### The density, volume per atom and density of states near the Fermi level of crystals of space group P3m1

Each of the 10 crystals of space group P3m1 below appears with its density, volume per atom and density of states near the Fermi level. The values come from calculations with PBEsol in VASP 6.6.1.

| crystal | density (g/cm³) | volume per atom (Å³) | DOS within 0.2 eV of the Fermi level (states/eV per atom) |
|---|---|---|---|
| Si4GeSn3 | 4.4 | 25.460 | 0.031 |
| Ga2In2AsN3 | 6.3 | 15.994 | 0.097 |
| GeSn5 | 5.6 | 32.793 | 0.097 |
| AgInTe2 | 6.0 | 33.215 | 0.177 |
| Al6CoCu2Ag | 5.1 | 14.856 | 0.204 |
| Be3HgTe2S2 | 5.4 | 20.941 | 0.224 |
| Ta3MoC2 | 13.8 | 13.282 | 0.303 |
| AuPd2Sn2 | 11.2 | 19.167 | 0.327 |
| IrPbAsP | 8.8 | 23.830 | 0.472 |
| TaSi2SnC2 | 7.4 | 14.120 | 0.527 |

The table shows a tendency for the density to increase along with the density of states near the Fermi level. Be3HgTe2S2 and Ga2In2AsN3 run against this trend: Be3HgTe2S2 has the higher density of states near the Fermi level (0.224 states/eV per atom against 0.097 states/eV per atom), yet its density is lower, 5.4 g/cm³ against 6.3 g/cm³. Si4GeSn3 has the lowest density of states near the Fermi level of the set and TaSi2SnC2 the highest, with 0.031 states/eV per atom and 0.527 states/eV per atom.